# Minimum direct gap, ionisation energy and electron affinity for films with (100) faces

Calculated values (HSE06@PBE, GPAW 26.7.0) of the minimum direct gap, ionisation energy and electron affinity are listed for 10 films with (100) faces. The geometries used here come from a relaxation with r2SCAN.

| crystal | crystal structure | film | minimum direct gap (eV) | ionisation energy (eV) | electron affinity (eV) |
|---|---|---|---|---|---|
| GeO2(100) | Pbcn | 6.5 Å | 3.918 | 9.77 | 6.0 |
| NaSbO3(100) | Pnma | 8.2 Å | 2.594 | 7.52 | 5.0 |
| GaInAg2Se4(100) | I-4 | 9.0 Å | 1.629 | 6.27 | 4.8 |
| AlInTl2Se4(100) | I-42m | 4.0 Å | 1.671 | 6.08 | 4.4 |
| MgTaNbO6(100) | P-42_1m | 7.1 Å | 4.886 | 9.11 | 4.3 |
| CdHgS2(100) | Pca2_1 | 3.6 Å | 2.267 | 6.18 | 3.9 |
| AlIn2Sb3(100) | I-4m2 | 9.2 Å | 1.361 | 4.91 | 3.6 |
| AlGa2N3(100) | Imm2 | 6.3 Å | 3.256 | 6.59 | 3.5 |
| KMgBi(100) | P4/nmm | 9.7 Å | 0.989 | 3.70 | 2.7 |
| CsAuO(100) | Cmcm | 8.7 Å | 2.117 | 3.77 | 1.7 |

Crystals with a higher ionisation energy mostly have a larger minimum direct gap as well. GaInAg2Se4(100) and CsAuO(100) go against this. GaInAg2Se4(100) has the higher ionisation energy (6.27 eV against 3.77 eV), yet its minimum direct gap is smaller: 1.629 eV against 2.117 eV. The largest minimum direct gap belongs to MgTaNbO6(100), at 4.886 eV. The smallest belongs to KMgBi(100), at 0.989 eV.